**Values of density and shear modulus across crystals of space group R3m that contain sulfur**

We ran SevenNet-l3i5 calculations in SevenNet 0.13.0 on 9 crystals of space group R3m that contain sulfur and collected their density and shear modulus in the table below.

```
crystal      density (g/cm³)  shear modulus (GPa)
Li3SbTe3S               3.34                    5
MgGaInS4                3.62                   17
TiZnCS                  3.73                   16
Zn2AlInP2S2             3.75                   28
Zn7SeS6                 4.17                   28
Zn5Cd2SeS6              4.38                   22
Zn3CdSe3S               4.95                   19
CdSnSeS                 5.84                   18
CoPdSO                  6.69                   33
```

If you sort by shear modulus, you will see the density climb along with it for most of the crystals, though not for every one. Take Zn2AlInP2S2 (shear modulus 28 GPa, density 3.75 g/cm³) and CdSnSeS (shear modulus 18 GPa, density 5.84 g/cm³). The first has the higher shear modulus, but its density is lower, which goes against the trend. No crystal in the table has a shear modulus above that of CoPdSO (33 GPa) or below that of Li3SbTe3S (5 GPa).